The following table reports calculated net spin moment per atom and band gap for 8 crystals of space group Cmcm. The calculations were made with PBEsol, and CP2K was used throughout.

| crystal | net moment per atom (μB) | band gap (eV) |
|---|---|---|
| FeNiSi | 0.65 | 0.0 |
| VCrO4 | 0.50 | 0.6 |
| LaMnSi2 | 0.47 | 0.0 |
| Li2FeO4 | 0.29 | 0.2 |
| K2FeO4 | 0.29 | 0.9 |
| Na2FeO4 | 0.29 | 0.6 |
| Rb2FeO4 | 0.29 | 1.0 |
| CsCuBrCl2 | 0.20 | 0.0 |

Within this set of crystals, the band gap shows no evident dependence on the net spin moment per atom. The largest net spin moment per atom in the table belongs to FeNiSi (0.65 μB). The smallest is that of CsCuBrCl2 (0.20 μB).